Computed volume per atom and density of crystals of space group Pmmm

PBE calculations in VASP supplied the volume per atom and density of the 19 crystals of space group Pmmm in the following table. Unlike the other quantities, the mean atomic mass requires no calculation beyond the formula.

| crystal | volume per atom (Å³) | mean atomic mass (u) | density (g/cm³) |
|---|---|---|---|
| TiH5 | 9.5 | 9 | 1.54 |
| LiSi2N2 | 18.2 | 18 | 1.66 |
| BP | 20.8 | 21 | 1.67 |
| TiB5 | 12.8 | 17 | 2.21 |
| K3HF4 | 17.7 | 24 | 2.28 |
| ScAlN2 | 17.2 | 25 | 2.41 |
| BN | 6.3 | 12 | 3.27 |
| Sc3ZrF2 | 21.4 | 44 | 3.41 |
| Si3Se2 | 22.0 | 48 | 3.65 |
| I | 55.8 | 127 | 3.78 |
| Ga3Sb | 29.6 | 83 | 4.63 |
| GaAs | 24.9 | 72 | 4.83 |
| BAs | 14.6 | 43 | 4.86 |
| Zr2TeSe | 29.4 | 97 | 5.50 |
| Ge5Sn | 21.2 | 80 | 6.29 |
| GaSb3 | 27.3 | 109 | 6.61 |
| NaTaO2 | 14.6 | 59 | 6.73 |
| InCd3O | 22.2 | 94 | 6.99 |
| Ta4O | 15.7 | 148 | 15.65 |

The highest density belongs to Ta4O (15.65 g/cm³) and the lowest to TiH5 (1.54 g/cm³). The density and the mean atomic mass broadly go together: crystals whose density is higher mostly have a higher mean atomic mass. A departure from this is found for NaTaO2 and I. Although the density of NaTaO2 is higher (6.73 g/cm³ versus 3.78 g/cm³), its mean atomic mass is lower (59 u versus 127 u). Density is mean atomic mass over volume per atom, so the larger volume per atom of I (55.8 Å³ against 14.6 Å³ for NaTaO2) accounts for its lower density, even though its atoms are heavier.